9 crystals that contain tin were calculated with PBE+D3 in CP2K. The table gives their band gap, effective hole mass and effective electron mass. Structures were relaxed beforehand with PBE. Mean atomic mass comes from the formula, not from the calculations.

```
crystal            band gap (eV)  hole mass (mₑ)  electron mass (mₑ)  mean atomic mass (u)
SiGeSn2O8 (P3)             2.604            3.02               0.511                    39
ZnSnO3 (R32)               0.971            1.80               0.168                    46
Si3GeSn2N8 (Pm)            1.908            1.48               0.323                    36
SrSn2PbO6 (I-42m)          1.234            1.41               0.425                    63
Si7SnC8 (R3m)              0.537            0.62               0.442                    26
Si4SnC5 (R3m)              1.110            0.62               0.372                    29
SiSnC2 (P3m1)              1.399            0.56               0.443                    43
Zn2GeSnN4 (Pc)             0.828            0.31               0.105                    47
ZnHgSnTe3 (P3m1)           0.406            0.23               0.124                   128
```

As a rule, the entries with larger band gaps also show larger effective hole masses. Compare SiSnC2 with ZnSnO3: band gap 1.399 eV and 0.971 eV, effective hole mass 0.56 mₑ and 1.80 mₑ. Here the larger band gap comes with the smaller effective hole mass.